### Table of elastic constant C44 and minimum direct gap for crystals of space group R3m that contain arsenic

Calculated values (PBE, VASP 6.6.1) of the elastic constant C44 and minimum direct gap for 14 crystals of space group R3m that contain arsenic follow.

```
crystal,C44 (GPa),minimum direct gap (eV)
B4SbAsP2,109,1.640
Zr2Co2SbAs,84,1.079
AlBSbAs,44,1.063
Al4AsP3,40,2.254
Al5As3P2,38,2.031
Al4As3P,37,1.918
AlGa4As5,36,0.359
Al5SbAs3P,33,0.600
Al4SbAs3,32,0.606
Al3In2As3P2,31,0.749
Al2SbAs,29,0.361
Al2In3As4P,27,0.236
LiGaAsI,9,0.681
Mg2AsBr,7,0.149
```

Minimum direct gap and elastic constant C44 tend to rise together in this table. The tendency fails for LiGaAsI and AlGa4As5. Although LiGaAsI has the larger minimum direct gap (0.681 eV against 0.359 eV), its elastic constant C44 is lower (9 GPa against 36 GPa). The mean minimum direct gap is 1.347 eV among the 7 crystals that contain phosphorus and 0.614 eV among the rest.